### Films with (11-20) faces that contain oxygen: mean nearest-neighbour distance and surface energy

I ran MACE-MPA-0 calculations in MACE for 20 films with (11-20) faces that contain oxygen, and the table gives the resulting mean nearest-neighbour distance and surface energy.

```
crystal,crystal structure,film,mean nearest-neighbour distance (Å),surface energy (J/m²)
ZrHfCO(11-20),R3m,4.9 Å,2.1889,2.268
Li2IrReO6(11-20),R-3,7.7 Å,1.8787,0.935
La2SeO2(11-20),P-3m1,4.0 Å,2.3803,0.763
HfCdO3(11-20),R3c,5.5 Å,2.0483,1.034
Zn2CdO3(11-20),P3m1,10.1 Å,1.9928,0.668
Ti2CO(11-20),R-3m,9.0 Å,2.0664,2.654
Y2ScAlO6(11-20),R-3,5.5 Å,1.9561,0.915
Cs2O(11-20),R-3m,4.2 Å,2.6950,0.114
LiTaO3(11-20),R3c,5.2 Å,1.8838,0.946
MgO(11-20),P6_3/mmc,7.0 Å,1.9955,1.097
ZnCdO2(11-20),P3m1,8.4 Å,2.0146,0.600
CoPdSeO(11-20),R3m,4.8 Å,2.0652,0.468
CoPdO2(11-20),R-3m,7.2 Å,1.9215,0.915
Li2TaSbO6(11-20),R-3,7.8 Å,1.9334,1.175
Sc2CO(11-20),P-6m2,7.5 Å,2.1024,1.400
Al2O3(11-20),R3m,4.5 Å,1.7783,1.348
Y2SO2(11-20),P-3m1,7.6 Å,2.3012,1.101
WO3(11-20),P6/mmm,12.3 Å,1.8530,1.186
SrGeTeO6(11-20),P312,10.2 Å,1.9536,1.068
AlInO3(11-20),R3c,7.8 Å,1.9136,1.218
```

Cs2O(11-20) shows the lowest surface energy (0.114 J/m²), and Ti2CO(11-20) the highest (2.654 J/m²). Comparing the mean nearest-neighbour distance with the surface energy across the table, no consistent relation emerges. The 3 crystals that contain carbon have a mean surface energy of 2.107 J/m², against 0.915 J/m² for the others. Ti2CO(11-20) and CoPdSeO(11-20) have nearly the same mean nearest-neighbour distance (2.0664 Å and 2.0652 Å), but clearly different surface energies (2.654 J/m² and 0.468 J/m²).